Table of mean nearest-neighbour distance and elastic constant C44 for crystals of space group Fm-3m

For 7 crystals of space group Fm-3m I calculated the mean nearest-neighbour distance and elastic constant C44 with LDA, using SIESTA. The results are in the table below.

| crystal | mean nearest-neighbour distance (Å) | C44 (GPa) |
|---|---|---|
| TiSnCl6 | 2.3659 | 1 |
| TiSnF6 | 1.9196 | 1 |
| TiSnBr6 | 2.5214 | 1 |
| Cs2InAgCl6 | 2.7357 | 12 |
| Li3In | 2.7967 | 35 |
| Ba2TiSnO6 | 2.1439 | 117 |
| Sr2VAlO6 | 2.0262 | 149 |

In this set, elastic constant C44 and mean nearest-neighbour distance do not seem to be related in any clear way.